# Computed values: net spin moment per atom and density of states near the Fermi level of crystals that contain manganese

The table lists the net spin moment per atom and density of states near the Fermi level of 11 crystals that contain manganese. All values were calculated with PBEsol in VASP.

| crystal | structure | net moment per atom (μB) | DOS within 0.2 eV of the Fermi level (states/eV per atom) |
|---|---|---|---|
| MnFe6Pd | P4/mmm | 2.13 | 1.159 |
| MnGaPt | half-Heusler | 1.24 | 1.045 |
| Mn3Zn4Mo | P4/mmm | 1.15 | 0.558 |
| Mn2CoAuGe2 | P-6m2 | 1.08 | 0.805 |
| ThMnSe3 | Cmcm | 0.96 | 0.216 |
| Mn6ZnAlC2 | P4/mmm | 0.94 | 0.814 |
| MnBiO3 | R3m | 0.80 | 0.135 |
| MnCoF4 | Cmmm | 0.33 | 0.488 |
| MnAl5Co2Ni2 | P4/mmm | 0.17 | 0.499 |
| MnHg2Ge2 | Fmmm | 0.15 | 0.391 |
| MnCrB8 | C2/m | 0.05 | 0.184 |

- In density of states near the Fermi level, MnFe6Pd leads the table with 1.159 states/eV per atom. MnBiO3 comes last with 0.135 states/eV per atom.
- The density of states near the Fermi level tends to follow the net spin moment per atom. It is mostly higher where the net spin moment per atom is larger.
- ThMnSe3 and MnAl5Co2Ni2 break the tendency. With 0.96 μB, the net spin moment per atom of ThMnSe3 is larger than the 0.17 μB of MnAl5Co2Ni2. Its density of states near the Fermi level, 0.216 states/eV per atom, is lower than the 0.499 states/eV per atom of MnAl5Co2Ni2.
- MnBiO3 and MnHg2Ge2 form another exception. MnBiO3 has the larger net spin moment per atom, 0.80 μB against 0.15 μB. Its density of states near the Fermi level is nonetheless lower, 0.135 states/eV per atom against 0.391 states/eV per atom.

The calculations cover crystals that may not all be makeable. Some exist only on paper.